For 10 crystals that contain magnesium, the volume per atom, band gap and density were calculated with r2SCAN+rVV10 using VASP, and the results are given below.

```
crystal    structure  volume per atom (Å³)  band gap (eV)  density (g/cm³)
Mg2CdGeS4         Cm                  18.8           0.00             3.99
MgB         P6_3/mmc                  13.1           0.00             2.22
MgTiN2          R-3m                   9.7           0.59             4.28
BaMg2Bi2       P-3m1                  33.9           1.01             5.91
MgZnBrN          R3m                  14.9           1.67             5.13
NaMgAs        P4/nmm                  22.6           1.71             2.99
MgCdTe2        I-42d                  34.0           2.10             4.78
MgC2          rutile                  12.6           2.81             2.13
Lu2MgO4       I4/mmm                  11.4           3.87             9.14
MgSiO3           R-3                   8.7           7.13             3.83
```

From these values, no systematic dependence of the volume per atom on the density can be identified. The relation used for density is the mean atomic mass divided by the volume per atom. For masses in u and volumes in Å³, a factor of 1.6605 is applied to express the result in g/cm³. Of all entries, Lu2MgO4 has the highest density, at 9.14 g/cm³, and MgC2 the lowest, at 2.13 g/cm³.